Crystals of three elements: effective electron mass and band gap

For 8 crystals of three elements I computed the effective electron mass and band gap with r2SCAN-L in VASP, and the results are collected in the table below. The mean atomic mass given in the table is derived from the formula alone.

| crystal | mean atomic mass (u) | electron mass (mₑ) | band gap (eV) |
|---|---|---|---|
| SnSiO4 (P6_3) | 35.13 | 0.595 | 3.3 |
| MgSc2O4 (R3m) | 25.46 | 0.842 | 3.0 |
| CuScO2 (R-3m) | 35.12 | 0.731 | 2.4 |
| CsYSe2 (R-3m) | 94.94 | 0.503 | 2.1 |
| YGaN2 (R-3m) | 46.66 | 0.446 | 1.8 |
| B5As4P (R3m) | 38.47 | 0.317 | 1.3 |
| SbNO (I2_12_12_1) | 50.59 | 0.458 | 1.2 |
| BaSbH (R3m) | 86.70 | 0.408 | 0.6 |

The band gap spans from 0.6 eV for BaSbH up to 3.3 eV for SnSiO4. On the whole, a larger band gap goes along with a larger effective electron mass in this set. The trend breaks for SnSiO4 relative to MgSc2O4, where a larger band gap (3.3 eV rather than 3.0 eV) comes with an effective electron mass that is smaller, namely 0.595 mₑ rather than 0.842 mₑ. The mean band gap is 2.5 eV over the 4 crystals that contain oxygen and 1.4 eV over the others.